Computed band gaps of crystals that contain zinc

We calculated band gaps for 7 crystals that contain zinc. The method was LDA and the program was GPAW 26.7.0. The results are collected in the table below. A different method, PBE+D3(BJ), was used to relax the structures first. One column needs no calculation at all. The mean atomic mass comes straight from the chemical formula.

| crystal | mean atomic mass (u) | band gap (eV) |
|---|---|---|
| ZnS (P6_3/mmc) | 48.72 | 1.20 |
| HfZnAl2O6 (P-3m1) | 39.38 | 1.02 |
| MgZnI4 (P2/m) | 99.55 | 1.82 |
| ZnSe (P6_222) | 72.18 | 0.49 |
| ZnS (rock salt) | 48.72 | 0.00 |
| ZnSn5O6 (Pmm2) | 62.91 | 0.28 |
| MgZnCl4 (C2/m) | 38.58 | 4.09 |

The band gap is largest for MgZnCl4 (4.09 eV) and smallest for ZnS (rock salt) (0.00 eV). Knowing the band gap of a crystal here tells us little about its mean atomic mass. The two are not clearly related.